In this example, 10 crystals that contain lithium are compared. Their band gaps were calculated with AM05, using Quantum ESPRESSO. The crystal structures used here had been relaxed beforehand with a different method, PBE. The mean atomic mass in the table is not a result of the calculations. It follows directly from the formula.

| crystal | band gap (eV) | mean atomic mass (u) |
|---|---|---|
| NaLiTaNbS6 (R3) | 0.884 | 50 |
| CsLiSO4 (P6_3) | 5.486 | 34 |
| CsLiTa2O6 (R3m) | 2.907 | 60 |
| RbLiSO4 (P6_3) | 5.413 | 27 |
| SrLi2Ta2O7 (I4/mmm) | 2.131 | 48 |
| LiZr2InNi (Cmmm) | 0.000 | 73 |
| LiAgSO4 (P6_3) | 2.673 | 30 |
| KLiSO4 (P6_3) | 5.442 | 20 |
| NaLiSO4 (P6_3) | 4.978 | 18 |
| Li2AlAg (F-43m) | 0.000 | 37 |

As a rule, crystals with a larger band gap are seen to have a lower mean atomic mass, although there are exceptions. An exception to this tendency is formed by CsLiSO4 and NaLiSO4. The band gap of CsLiSO4 is larger (5.486 eV against 4.978 eV), yet its mean atomic mass (34 u) is higher than that of NaLiSO4 (18 u). A second case of this kind is given by CsLiTa2O6 and Li2AlAg. The band gap is 2.907 eV for CsLiTa2O6 and 0.000 eV for Li2AlAg, so it is larger for CsLiTa2O6. The mean atomic mass, however, is 60 u for CsLiTa2O6 and 37 u for Li2AlAg, which means that it is higher for CsLiTa2O6. A single element is replaced by the next one down its group in the series NaLiSO4 4.978 eV, KLiSO4 5.442 eV, RbLiSO4 5.413 eV, CsLiSO4 5.486 eV. Here the band gap does not change in one direction throughout. The 7 crystals that contain oxygen have a mean band gap of 4.147 eV. For the others, a mean of 0.295 eV is found.

Calculations of this kind do not show whether all of these crystals can be made. Some of them exist only on paper.